Electronic permittivity and band gap of selected crystals of space group Amm2 that contain oxygen

For 8 crystals of space group Amm2 that contain oxygen, the electronic permittivity and band gap given below were computed with the unnamed plane-wave code at the PBEsol level.

```
crystal	electronic relative permittivity	band gap (eV)
KNbO3	5.55	2.0
ZrGePb2O6	5.97	2.4
NbSn2BiO6	6.06	2.2
BaNb6O16	6.53	1.7
Ba2ZrTiO6	5.21	2.8
BaCaHf2O6	4.54	3.7
BaCaZr2O6	4.68	3.4
Ba2HfTiO6	5.15	2.8
```

The data indicate an inverse tendency: where the electronic permittivity is higher, the band gap is mostly smaller. This tendency is not without exceptions. Although ZrGePb2O6 has the higher electronic permittivity (5.97 against 5.55 for KNbO3), its band gap of 2.4 eV is larger than that of KNbO3, 2.0 eV.